Listed below are the shear modulus and elastic constant C44 of 8 crystals with the antifluorite structure, each of them calculated at the r2SCAN+D3(BJ) level with GPAW 26.7.0.

\begin{tabular}{lrr}
\hline
crystal & shear modulus (GPa) & C44 (GPa) \\
\hline
Rb2Te & 5.4 & 5 \\
Rb2Se & 6.5 & 6 \\
Rb2S & 7.7 & 7 \\
Li2Te & 20.5 & 23 \\
Li2Se & 29.3 & 31 \\
Mg2Pb & 33.1 & 37 \\
Li2S & 36.2 & 38 \\
Mg2Sn & 36.3 & 40 \\
\hline
\end{tabular}

Within this set, Mg2Sn has the highest shear modulus, at 36.3 GPa, whereas Rb2Te has the lowest shear modulus, at 5.4 GPa. If the crystals are sorted by shear modulus, they appear in exactly the same order as when sorted by elastic constant C44, without a single exception. Averaging the shear modulus separately gives 6.5 GPa for the 3 crystals that contain rubidium and 31.1 GPa for the rest of the table.